The table below lists the electron mean free path at 300 K, elastic constant C11, phonon-limited resistivity at 300 K and minimum optical phonon frequency of 12 crystals that contain niobium. All values were calculated with PBEsol in the unnamed plane-wave code.

```json
[
  {"crystal": "NbMo2 (P-3m1)", "electron mean free path at 300 K (nm)": 17, "C11 (GPa)": 384.13, "resistivity from phonons at 300 K (μΩ cm)": 4, "min. optical phonon at Γ (cm⁻¹)": 204.0},
  {"crystal": "TiNbN (P3m1)", "electron mean free path at 300 K (nm)": 9, "C11 (GPa)": 419.71, "resistivity from phonons at 300 K (μΩ cm)": 36, "min. optical phonon at Γ (cm⁻¹)": 175.7},
  {"crystal": "NbCo2Ru (P4/mmm)", "electron mean free path at 300 K (nm)": 6, "C11 (GPa)": 388.86, "resistivity from phonons at 300 K (μΩ cm)": 16, "min. optical phonon at Γ (cm⁻¹)": 162.7},
  {"crystal": "TiNbPtRu (P4mm)", "electron mean free path at 300 K (nm)": 11, "C11 (GPa)": 358.67, "resistivity from phonons at 300 K (μΩ cm)": 30, "min. optical phonon at Γ (cm⁻¹)": 91.3},
  {"crystal": "Ta2NbN3 (P-6)", "electron mean free path at 300 K (nm)": 32, "C11 (GPa)": 541.28, "resistivity from phonons at 300 K (μΩ cm)": 11, "min. optical phonon at Γ (cm⁻¹)": 150.0},
  {"crystal": "HfNb3CN3 (Pm-3m)", "electron mean free path at 300 K (nm)": 2, "C11 (GPa)": 666.09, "resistivity from phonons at 300 K (μΩ cm)": 34, "min. optical phonon at Γ (cm⁻¹)": 132.4},
  {"crystal": "TaNbC (P3m1)", "electron mean free path at 300 K (nm)": 15, "C11 (GPa)": 464.50, "resistivity from phonons at 300 K (μΩ cm)": 21, "min. optical phonon at Γ (cm⁻¹)": 149.9},
  {"crystal": "Nb3Ir (Pm-3n)", "electron mean free path at 300 K (nm)": 4, "C11 (GPa)": 450.59, "resistivity from phonons at 300 K (μΩ cm)": 39, "min. optical phonon at Γ (cm⁻¹)": 107.9},
  {"crystal": "NbVBC (P3m1)", "electron mean free path at 300 K (nm)": 7, "C11 (GPa)": 439.71, "resistivity from phonons at 300 K (μΩ cm)": 13, "min. optical phonon at Γ (cm⁻¹)": 253.5},
  {"crystal": "Nb5Mo3 (P4/mmm)", "electron mean free path at 300 K (nm)": 11, "C11 (GPa)": 383.55, "resistivity from phonons at 300 K (μΩ cm)": 7, "min. optical phonon at Γ (cm⁻¹)": 59.2},
  {"crystal": "NbVCS (R3m)", "electron mean free path at 300 K (nm)": 5, "C11 (GPa)": 356.20, "resistivity from phonons at 300 K (μΩ cm)": 27, "min. optical phonon at Γ (cm⁻¹)": 204.8},
  {"crystal": "Ta2NbMo3 (P4/mmm)", "electron mean free path at 300 K (nm)": 16, "C11 (GPa)": 415.90, "resistivity from phonons at 300 K (μΩ cm)": 4, "min. optical phonon at Γ (cm⁻¹)": 73.1}
]
```

Knowing the minimum optical phonon frequency of a crystal here does not tell you much about its electron mean free path at 300 K. The highest minimum optical phonon frequency belongs to NbVBC (253.5 cm⁻¹), and the lowest to Nb5Mo3 (59.2 cm⁻¹). Ta2NbN3 and TaNbC have nearly the same minimum optical phonon frequency (150.0 cm⁻¹ and 149.9 cm⁻¹), but clearly different values of the electron mean free path at 300 K: 32 nm and 15 nm.